Below are calculated electronic permittivity and band gap for 8 crystals that contain zirconium. The values come from PBEsol calculations run in the unnamed plane-wave code. Measured band gaps are usually larger than those from PBEsol.

```
crystal      structure  electronic relative permittivity  band gap (eV)
Zr2HfSi3N8          P1                               7.0          2.504
ZrSi5N8           R-3m                               6.5          1.495
Ba2ZrTiO6        Fm-3m                               5.7          2.387
ZrHfO4          P4/mmm                               5.6          3.293
ZrO2          P4_2/nmc                               5.6          3.997
ZrHf2TiO8          I-4                               5.6          3.453
Li2MgZrO4        I-4m2                               4.0          3.122
ZrSi3Ge2O12         P1                               2.9          4.293
```

ZrSi3Ge2O12 has the largest band gap in the table (4.293 eV), and ZrSi5N8 has the smallest band gap (1.495 eV). Across the table, the band gap largely falls as the electronic permittivity rises. ZrO2 and Li2MgZrO4 do not follow this: ZrO2 has the higher electronic permittivity (5.6 against 4.0), but its band gap is larger (3.997 eV against 3.122 eV).